## Calculated ionisation energy, band gap, electron affinity and surface energy of films that contain selenium

The following table holds the ionisation energy, band gap, electron affinity and surface energy of 9 films that contain selenium. All values come from calculations with PBE in VASP 6.6.1.

| crystal | crystal structure | film | ionisation energy (eV) | band gap (eV) | electron affinity (eV) | surface energy (J/m²) |
|---|---|---|---|---|---|---|
| Bi2Se3(100) | Pnma | 17.5 Å | 5.36 | 0.961 | 4.395 | 0.1 |
| ZnAg2SiSe4(100) | I-4 | 9.0 Å | 5.63 | 1.313 | 4.316 | 0.4 |
| Sn2SeS(100) | Pmn2_1 | 6.2 Å | 5.10 | 0.798 | 4.299 | 0.4 |
| Cd3Hg2SeS4(11-20) | R3m | 4.2 Å | 5.77 | 1.660 | 4.106 | 0.2 |
| Mg2Cd2TeSe3(11-20) | P3m1 | 8.8 Å | 5.87 | 1.889 | 3.979 | 0.3 |
| LiGaSe2(11-20) | R3m | 4.1 Å | 6.27 | 2.581 | 3.687 | 0.2 |
| MgZn3Se2S2(11-20) | P3m1 | 6.0 Å | 5.96 | 2.407 | 3.550 | 0.4 |
| SnPb2SeS2(010) | Cm | 8.5 Å | 4.47 | 1.104 | 3.362 | 0.2 |
| LuYSe2F2(11-20) | R-3m | 6.1 Å | 4.86 | 1.941 | 2.919 | 0.7 |

LiGaSe2(11-20) gives the largest band gap, 2.581 eV. At the other end, Sn2SeS(100) gives 0.798 eV. In most cases a larger band gap comes with a higher ionisation energy. A comparison of LuYSe2F2(11-20) and ZnAg2SiSe4(100) runs against this tendency. LuYSe2F2(11-20) has the larger band gap of the two (1.941 eV against 1.313 eV), while its ionisation energy (4.86 eV) is lower than that of ZnAg2SiSe4(100) (5.63 eV). A further exception appears for SnPb2SeS2(010) and Sn2SeS(100). Although SnPb2SeS2(010) has the larger band gap, with 1.104 eV against 0.798 eV for Sn2SeS(100), the calculation gives SnPb2SeS2(010) an ionisation energy of 4.47 eV, which is lower than the 5.10 eV of Sn2SeS(100).